**Minimum direct gaps of crystals of two elements**

We calculated minimum direct gaps for 8 crystals of two elements. The method was r2SCAN, and the program was VASP. All structures come from an earlier relaxation with LDA. The mean atomic mass comes directly from the formula, not from the calculations.

```
crystal    structure  minimum direct gap (eV)  mean atomic mass (u)
InN         wurtzite                     0.19                 64.41
CdSb            Pbca                     0.69                117.09
Si2Ge           P3m1                     1.44                 42.93
ZnTe     zinc blende                     2.16                 96.49
ZrO2        P4_2/nmc                     4.72                 41.07
RbBr       CsCl type                     5.47                 82.69
MgO        rock salt                     5.98                 20.15
SiO2          rutile                     6.63                 20.03
```

As a tendency, a larger minimum direct gap goes with a lower mean atomic mass. ZnTe and InN go against the tendency. The minimum direct gap is larger for ZnTe, at 2.16 eV against 0.19 eV. Its mean atomic mass is still higher, at 96.49 u against 64.41 u. The minimum direct gap ranges from 0.19 eV for InN to 6.63 eV for SiO2.